### Electron affinity, band gap and ionisation energy of films that contain carbon

Each row of the table is one of 6 films that contain carbon. The columns hold electron affinity, band gap and ionisation energy. These were obtained from calculations with PW91 in VASP. The calculations start from structures that had already been relaxed with PBEsol.

| crystal | crystal structure | film | electron affinity (eV) | band gap (eV) | ionisation energy (eV) |
|---|---|---|---|---|---|
| SiC(10-10) | P6_3mc | 10.7 Å, H-capped | 2.5 | 2.6 | 5.1 |
| Si3C(100) | Pmn2_1 | 10.0 Å | 4.4 | 0.5 | 4.9 |
| Al2CS(11-20) | R3m | 6.9 Å | 3.8 | 1.1 | 4.9 |
| AlInCO(11-20) | P3m1 | 8.7 Å | 4.7 | 0.2 | 4.8 |
| Si3GeC2(110) | C222_1 | 13.6 Å | 4.2 | 0.6 | 4.8 |
| VGaC2(11-20) | P6_3mc | 6.6 Å | 4.1 | 0.5 | 4.6 |

The band gap is largest for SiC(10-10) (2.6 eV) and smallest for AlInCO(11-20) (0.2 eV). As a rule, the band gap is smaller in crystals whose electron affinity is larger. Compare Si3GeC2(110) with VGaC2(11-20). The electron affinity is 4.2 eV for Si3GeC2(110) and 4.1 eV for VGaC2(11-20), so it is larger for Si3GeC2(110). The band gap is 0.6 eV for Si3GeC2(110) and 0.5 eV for VGaC2(11-20), which is larger for Si3GeC2(110).